Shear modulus and volume per atom across crystals that contain silicon

The shear modulus and volume per atom of 12 crystals that contain silicon were calculated with SevenNet-l3i5 in SevenNet and are gathered in the table that follows.

| crystal | structure | shear modulus (GPa) | volume per atom (Å³) |
|---|---|---|---|
| FeSi | NiAs type | 82.2 | 11.24 |
| ZnSiO3 | R32 | 70.8 | 9.22 |
| Ti3Si4Ge2 | C222 | 62.1 | 14.76 |
| LuYSiGeO7 | P1 | 54.0 | 13.57 |
| TiCoIrSi2 | Cmme | 47.3 | 14.01 |
| TiCoSi | half-Heusler | 44.3 | 14.20 |
| TaReSi2Pb2 | C2/m | 40.8 | 18.24 |
| PdIr3Si2Ge2 | Pm | 39.9 | 15.24 |
| Zn4Si3GeAs8 | C2 | 20.8 | 22.80 |
| SiGe2Pb | P-4m2 | 19.8 | 27.03 |
| Cd2Si2Sb3As | C2 | 13.9 | 29.63 |
| Si4Se7S | C2 | 13.4 | 26.98 |

At 29.63 Å³, the volume per atom of Cd2Si2Sb3As is the largest listed, whereas that of ZnSiO3, at 9.22 Å³, is the smallest. Crystals with a larger volume per atom tend to have a lower shear modulus, though the trend is not strict. Compare Ti3Si4Ge2 with TiCoIrSi2. The former has the larger volume per atom, 14.76 Å³ against 14.01 Å³, but its shear modulus is higher, 62.1 GPa against 47.3 GPa.